Here we look at 13 crystals of space group C2/m. Their longitudinal speed of sound and formation energy were calculated with PBEsol, using the unnamed code, and are collected in the table.

```
crystal,longitudinal speed of sound (km/s),formation energy (eV/atom)
Ti6C5,9.640,-0.9350
YSc5N6,9.304,-1.9978
W3Mo5N8,7.743,-0.5246
YAlN2,7.378,-1.2944
Y2C3N6,6.851,-0.8450
Sc2InCu3O6,6.114,-1.9718
Hf2Nb4C3,5.899,-0.6009
Al2CuRh,5.858,-0.4531
LuYO3,5.272,-3.5731
TaPt5,4.526,-0.5416
Pb5SeS4,3.592,-0.5561
Cs2BiSbTe4,2.841,-0.5666
ZrIn2F6,2.405,-2.7952
```

Looking down the formation energy column, the largest value belongs to Al2CuRh (-0.4531 eV/atom) and the smallest to LuYO3 (-3.5731 eV/atom). Comparing the formation energy and the longitudinal speed of sound column, we find no clear trend between them. YSc5N6 and Sc2InCu3O6 have nearly the same formation energy (-1.9978 eV/atom and -1.9718 eV/atom), but clearly different longitudinal speeds of sound (9.304 km/s and 6.114 km/s).